## Comparison of work function and surface energy across films with (110) faces

Listed below are the work function and surface energy of 12 films with (110) faces. None of the values is taken from experiment: each was calculated with PBE, with the unnamed plane-wave code used for the runs.

```
crystal        crystal structure    film  work function (eV)  surface energy (J/m²)
Li4GaNi5(110)               P4/m   4.4 Å                3.28                    1.1
HfPtBi(110)                 I4mm   7.2 Å                3.90                    1.0
HfPdBi(110)                 I4mm   7.2 Å                3.90                    1.0
TiAl(110)                 P4/mmm   4.0 Å                3.91                    1.7
In(110)                   I4/mmm  19.5 Å                3.95                    0.4
Li2PtSb(110)               F-43m  18.0 Å                4.01                    0.6
ScAg2(110)                I4/mmm  10.1 Å                4.01                    1.1
Ti2MnCo(110)              P4/mmm   6.3 Å                4.34                    2.4
MnCo2Pd(110)                P4mm   7.8 Å                4.48                    1.9
TiRe2Mo(110)             Heusler  11.0 Å                4.66                    3.0
CuAu(110)                 P4/mmm  12.3 Å                4.87                    1.1
MgHgS2(110)               P4/mmm  10.9 Å                4.97                    0.2
```

- The largest work function in the table is found for MgHgS2(110), at 4.97 eV, and the smallest work function for Li4GaNi5(110), at 3.28 eV.
- No clear relation between the work function and the surface energy can be seen in this table.
- Although the work function is almost equal for TiAl(110) (3.91 eV) and In(110) (3.95 eV), a clear difference in surface energy is found, 1.7 J/m² compared with 0.4 J/m².